Minimum direct gap, electron affinity and ionisation energy of films with (0001) faces

For 9 films with (0001) faces we calculated the minimum direct gap, electron affinity and ionisation energy with PBE+D3, using GPAW, and the results are collected in the following table. We took the crystal structures as relaxed beforehand with PBE.

| crystal | crystal structure | film | minimum direct gap (eV) | electron affinity (eV) | ionisation energy (eV) |
|---|---|---|---|---|---|
| Al2O3(0001) | R-3c | 8.7 Å | 4.71 | 1.8 | 6.53 |
| AlGaO3(0001) | R-3 | 13.4 Å | 3.49 | 3.1 | 6.62 |
| Si3N4(0001) | P6_3/m | 4.4 Å | 1.30 | 4.5 | 5.68 |
| In2O3(0001) | R-3c | 4.9 Å | 1.15 | 4.5 | 5.63 |
| Ge15As2N18(0001) | – | 8 Å, As at the surface | 0.94 | 4.5 | 5.32 |
| Ge15P2N18(0001) | – | 8 Å, P at the surface | 0.92 | 4.6 | 5.55 |
| Ge15Sb2N18(0001) | – | 8 Å, Sb at the surface | 0.72 | 4.2 | 4.92 |
| Ge3N4(0001) | – | 8 Å, N at the surface | 0.64 | 5.1 | 5.77 |
| K3P(0001) | P6_3/mmc | 5.1 Å | 0.36 | 1.8 | 2.08 |

On the whole, the minimum direct gap goes up with the ionisation energy: where the ionisation energy is higher, the minimum direct gap tends to be larger too. Ge3N4(0001) and Ge15As2N18(0001) go against this. Although Ge3N4(0001) has the higher ionisation energy of the two, 5.77 eV against 5.32 eV, its minimum direct gap is smaller, 0.64 eV against 0.94 eV. The 3 crystals that contain oxygen have a mean minimum direct gap of 3.12 eV, the others one of 0.81 eV.